### Crystals of space group R3m and their calculated volume per atom and band gap

The following table gives the calculated volume per atom and band gap for each of 8 crystals of space group R3m. All values were obtained with r2SCAN+D3(BJ)-ATM in the unnamed plane-wave code.

```
crystal      volume per atom (Å³)  band gap (eV)
Mg3CdSiSnO8                  11.0            2.6
ZrTi2Ta2Si5                  17.1            0.0
RbTaO3                       13.2            2.9
Al2GaIn2Sb5                  31.2            0.3
Ga2O3                        10.1            2.7
GaIn4P5                      24.4            0.9
KLiNb2O6                     12.7            3.0
WSe2                         20.9            1.2
```

The volume per atom and the band gap tend to move in opposite directions: where the volume per atom is larger, the band gap is mostly smaller. Consider, as a counterexample, RbTaO3 and Mg3CdSiSnO8. The volume per atom is 13.2 Å³ for RbTaO3 and 11.0 Å³ for Mg3CdSiSnO8, whereas the band gap is 2.9 eV and 2.6 eV, so the band gap of RbTaO3 is larger despite its larger volume per atom. Among these crystals, KLiNb2O6 has the largest band gap and ZrTi2Ta2Si5 the smallest. The 4 crystals that contain oxygen have a mean band gap of 2.8 eV, the others one of 0.6 eV. These calculations say nothing about whether all of the crystals can be made. Some are purely hypothetical and exist only on paper.